Table of point defects in crystals that contain oxygen with defect formation energy and maximum gap near the Fermi level

The table below lists the defect formation energy and maximum gap near the Fermi level of 16 point defects in crystals that contain oxygen, all calculated with PBE in Quantum ESPRESSO 7.5.

```
crystal        crystal structure                                                                                        defect  defect formation energy (eV)  max. gap near the Fermi level (eV)
MgZn5O6                     P3m1                                             Mg-on-Zn antisite (site 5 of 5), cell of 36 atoms                        −2.441                                1.09
SnSiO4                  I4_1/amd                                                           Si-on-Sn antisite, cell of 36 atoms                        −0.087                                1.53
Zn2SiO4                    I-42d                                                             Zn interstitial, cell of 29 atoms                         4.144                                1.70
SrTiO3                      P4mm                                                             Li interstitial, cell of 41 atoms                         0.805                                1.99
BaSrMgWO6                  F-43m                                                            Sr-on-W antisite, cell of 40 atoms                        10.865                                2.18
MgZnO2                        Cm  O vacancy (next to 1 Mg and 3 Zn), −2% biaxial strain in the (10-10) plane, cell of 31 atoms                         4.051                                2.24
ZrO2                      P2_1/c                                                             Zr interstitial, cell of 25 atoms                        14.404                                2.50
CdAl2O4                   spinel                                                                  Cd vacancy, cell of 27 atoms                         4.796                                2.51
AlGa3O6                       Cm                                                    Ga vacancy (site 1 of 3), cell of 29 atoms                         9.015                                2.55
Li2TaNbO6                     R3                                                           Li-on-Ta antisite, cell of 40 atoms                        12.389                                2.56
SiGe3O8                       C2                                                             Ge interstitial, cell of 25 atoms                         1.911                                2.58
Lu2TaNbSi4O16              P-4m2                                                    Si vacancy (site 1 of 3), cell of 23 atoms                        10.319                                2.59
SiGeO4                      Cmmm                                                           Ge-on-Si antisite, cell of 48 atoms                         3.063                                2.69
BaZrO3          cubic perovskite                                                           Zr-on-Ba antisite, cell of 40 atoms                         3.834                                2.89
ZnCdC2O6                     R-3                                                           Zn-on-Cd antisite, cell of 40 atoms                        −0.030                                3.04
LaYAl2O6                     R32                                                            La-on-Y antisite, cell of 40 atoms                         0.001                                4.47
```

If you compare the defect formation energy column with the maximum gap near the Fermi level column, there is no clear pattern between them in this set. Averaged over the 3 crystals that contain aluminium, the maximum gap near the Fermi level comes to 3.18 eV, compared with 2.28 eV for the remaining ones. If you sort by maximum gap near the Fermi level, the La-on-Y antisite in LaYAl2O6 comes out on top with 4.47 eV and the Mg-on-Zn antisite in MgZn5O6 at the bottom with 1.09 eV. For clarity: the defects carry no charge, and the energies assume atoms are exchanged with the pure elements.